# Crystals of space group Pmm2 and their net spin moment per atom, degree of spin polarisation near the Fermi level and density of states near the Fermi level

Calculations with LDA in SIESTA gave the net spin moment per atom, degree of spin polarisation near the Fermi level and density of states near the Fermi level of 12 crystals of space group Pmm2. The table shows the results. Before these calculations, the structures were relaxed with a different method, PBE. The column for mean atomic mass does not come from the calculations. It is taken from the formula.

```
crystal      net moment per atom (μB)  degree of spin polarisation (%)  mean atomic mass (u)  DOS within 0.2 eV of the Fermi level (states/eV per atom)
FeCoPd2                         1.339                               69                  81.9                                                      0.951
Fe2CoNi3Pd2                     1.272                               63                  69.9                                                      0.794
Fe2Ni3Pd2Ir                     1.122                               33                  86.6                                                      0.945
Fe3Ni5                          1.351                               63                  57.6                                                      1.035
MnFe2Ni3Pd2                     1.521                               64                  69.4                                                      0.966
MnNi2Au                         1.159                               47                  92.3                                                      0.991
Fe2Ni3Pd2Pt                     1.126                               60                  87.0                                                      0.832
MnCo2Ni                         1.191                               21                  57.9                                                      1.627
Co7W                            0.986                               23                  74.5                                                      1.120
FeCo7                           1.658                               52                  58.5                                                      1.042
FeCoNi2                         1.352                               63                  58.0                                                      0.962
Fe2Ni3Pd2Ru                     1.055                                5                  75.2                                                      1.228
```

There is a trend between the degree of spin polarisation near the Fermi level and the net spin moment per atom. Crystals with a higher degree of spin polarisation near the Fermi level mostly show a larger net spin moment per atom. An exception is FeCoPd2. Its degree of spin polarisation near the Fermi level of 69 % is higher than the 52 % of FeCo7. Its net spin moment per atom of 1.339 μB is smaller than the 1.658 μB of FeCo7.